Calculated elastic constant C44, minimum optical phonon frequency, transverse speed of sound and Young's modulus are given below for 7 crystals of space group P4/nmm. All values were obtained with r2SCAN using the unnamed plane-wave code.

| crystal | C44 (GPa) | min. optical phonon at Γ (cm⁻¹) | transverse speed of sound (km/s) | Young's modulus (GPa) |
|---|---|---|---|---|
| HfTaC2 | 204.47 | 113.41 | 4.055 | 532.7 |
| ZrCoP2 | 77.33 | 94.23 | 3.820 | 229.5 |
| TaVN | 129.63 | 109.18 | 3.661 | 403.1 |
| MoSiAs | 90.51 | 125.14 | 3.569 | 231.9 |
| HfNbN | 117.37 | 121.47 | 3.265 | 304.4 |
| ZrGeTe | 25.61 | 67.99 | 2.294 | 83.2 |
| NaZnGe | 24.11 | 90.07 | 2.158 | 52.5 |

On the whole, the elastic constant C44 tends to be higher where the transverse speed of sound is higher. ZrCoP2 does not follow this pattern: its transverse speed of sound is higher than that of HfNbN (3.820 km/s against 3.265 km/s), yet its elastic constant C44 is lower (77.33 GPa against 117.37 GPa). HfTaC2 has the highest transverse speed of sound in the table, at 4.055 km/s, while NaZnGe has the lowest, at 2.158 km/s.